Calculated substitution energy, change in volume per atom and distance to the site's neighbours for point defects in crystals that contain tellurium

Listed here are the substitution energy, change in volume per atom and distance to the site's neighbours of 11 point defects in crystals that contain tellurium. All values were obtained from PET-OMat-S calculations run in UPET 0.3.1.

| crystal | crystal structure | defect | substitution energy (eV) | change in volume (%) | mean distance to neighbours (Å) |
|---|---|---|---|---|---|
| MgZnTe2 | P3m1 | N-doped, cell of 36 atoms | 1.1 | -4.850 | 2.0244 |
| PbTe | rock salt | Pt-doped, cell of 32 atoms | 1.6 | -3.020 | 2.8696 |
| In2TeSe | R-3m | P-doped, cell of 28 atoms | 0.7 | -1.806 | 2.8327 |
| MnCd3Te4 | Pmm2 | Sb-doped, cell of 32 atoms | 1.3 | -0.344 | 2.7533 |
| ZnCu2SiTe4 | I-42m | Fe-doped, cell of 32 atoms | 0.7 | -0.191 | 2.5678 |
| Ba2ZnTeO6 | Fm-3m | Rb-doped, cell of 30 atoms | 4.5 | 0.184 | 2.9685 |
| AgInTe2 | I-42d | Pb-doped, cell of 32 atoms | 0.8 | 1.230 | 3.0585 |
| Ge2SnTe2Se | P3m1 | Br-doped, cell of 24 atoms | 0.2 | 1.472 | 3.1311 |
| Ga3Te4 | Fd-3m | Sn-doped, cell of 28 atoms | 0.1 | 1.931 | 3.0595 |
| NaAuTe | P6_3/mmc | Pb-doped, cell of 24 atoms | 0.6 | 3.109 | 3.0783 |
| Ag4TeSe5 | I4/m | Bi-doped, cell of 30 atoms | 0.1 | 6.676 | 3.0241 |

The mean substitution energy is 2.1 eV for the 3 crystals that contain zinc and 0.7 eV for all others in the table. Where a crystal has a larger change in volume per atom than another, its substitution energy is in most cases lower. A counterexample is given by Rb-doped Ba2ZnTeO6 and N-doped MgZnTe2. Although Rb-doped Ba2ZnTeO6 has the larger change in volume per atom (0.184 % against -4.850 %), a higher substitution energy is obtained for it (4.5 eV against 1.1 eV).

Neutral defects are assumed throughout, and atoms added or removed are exchanged with the pure elements.